# Results for crystals that contain sulfur: isotopically pure lattice thermal conductivity at 300 K, Poisson's ratio and elastic constant C33

The table below lists the isotopically pure lattice thermal conductivity at 300 K, Poisson's ratio and elastic constant C33 of 13 crystals that contain sulfur. I calculated all values with PBEsol in VASP.

| crystal | structure | lattice thermal conductivity at 300 K, single isotopes (W/(m K)) | Poisson's ratio | C33 (GPa) |
|---|---|---|---|---|
| PtS | P4_2/mmc | 58.4 | 0.395 | 327 |
| ScCuS2 | P3m1 | 5.3 | 0.316 | 165 |
| MgZn2SeS2 | P3m1 | 13.6 | 0.336 | 117 |
| Zn2CdSeS2 | I-4m2 | 12.8 | 0.335 | 91 |
| Cd2SeS | P3m1 | 8.1 | 0.371 | 89 |
| MgZn2SeS2 | I-4m2 | 12.6 | 0.328 | 88 |
| MgCdSeS | P3m1 | 9.4 | 0.366 | 81 |
| LiInS2 | R-3m | 2.0 | 0.226 | 80 |
| Li6SeS2 | I4/mmm | 8.2 | 0.191 | 80 |
| Cd2SeS | P-4m2 | 9.4 | 0.369 | 69 |
| BPS4 | I-4 | 16.6 | 0.209 | 68 |
| LiBePS4 | I-4 | 6.7 | 0.275 | 51 |
| SiS2 | I-42d | 10.4 | 0.211 | 48 |

Knowing the Poisson's ratio of a crystal in this table tells me little about its isotopically pure lattice thermal conductivity at 300 K. In this table PtS has the highest isotopically pure lattice thermal conductivity at 300 K, 58.4 W/(m K), and LiInS2 the lowest, 2.0 W/(m K).